The table we put together listed the maximum gap near the Fermi level and maximum atomic spin moment of 12 point defects in crystals that contain hafnium, all calculated with PBEsol in the unnamed code.

```
crystal,crystal structure,defect,max. gap near the Fermi level (eV),max. spin moment of an atom (μB)
HfO2,Pca2_1,12.5% H,2.997,0.085
HfTiO4,P2_1,12.5% Nb,2.702,0.129
HfSiO4,I4_1/amd,"K-doped, cell of 48 atoms",4.969,0.152
Hf3N4,I-43d,"N interstitial, cell of 29 atoms",2.078,0.172
MgHfTiO5,Amm2,"Ta-doped, cell of 48 atoms",3.103,0.239
ThHf2O6,P-31m,"Hf interstitial, cell of 28 atoms",3.220,0.300
ThHfSi2O8,I-4m2,"N-doped, cell of 36 atoms",3.545,0.437
Ba2ZrHfO6,P4/mmm,"F interstitial, cell of 31 atoms",2.880,0.491
ZrHfO4,I-4m2,"Zr vacancy, cell of 29 atoms",3.719,0.544
ZrHf3O8,P-4m2,"Hf vacancy (site 2 of 2), cell of 47 atoms",3.585,0.577
Hf2TiVO8,Pm,"P-doped, cell of 24 atoms",0.832,0.614
ZrHfSi2O8,C2/m,"Si vacancy, cell of 35 atoms",1.962,1.345
```

Between maximum gap near the Fermi level and maximum atomic spin moment we found no clear relation in this table.